### Results of a calculation of density, effective electron mass, lattice parameter a and minimum direct gap for crystals of space group P4mm that contain oxygen

In a series of CP2K calculations with LDA, the density, effective electron mass, lattice parameter a and minimum direct gap were determined for 10 crystals of space group P4mm that contain oxygen, and the table summarizes the outcome.

```
crystal    density (g/cm³)  electron mass (mₑ)   a (Å)  minimum direct gap (eV)
ZrTiSn2O6            6.058               0.871  3.9082                     1.61
ZnGeO2               5.076               0.779  3.7018                     1.81
ZrTiPb2O6            8.290               0.773  3.9578                     1.91
CaZrI2O2             5.442               0.709  3.7637                     2.18
ZnSnO2               5.567               0.474  3.8083                     1.78
ZrTiGe2O6            5.072               0.429  3.8209                     2.31
PbZrO3               8.208               0.310  4.0779                     2.44
AlSbO3               5.877               0.309  3.5643                     1.84
SnPbO3               9.360               0.276  4.0096                     2.12
MgGeO3               4.434               0.254  3.4388                     2.67
```

On the whole, the effective electron mass is smaller where the minimum direct gap is larger, even if not every pair of crystals follows this pattern. An exception to the trend appears when CaZrI2O2 is compared with AlSbO3. The minimum direct gap of CaZrI2O2, 2.18 eV, is larger than that of AlSbO3, 1.84 eV, and still its effective electron mass is larger, 0.709 mₑ against 0.309 mₑ. The effective electron mass of ZrTiSn2O6, 0.871 mₑ, is the largest in the set, whereas that of MgGeO3, 0.254 mₑ, is the smallest.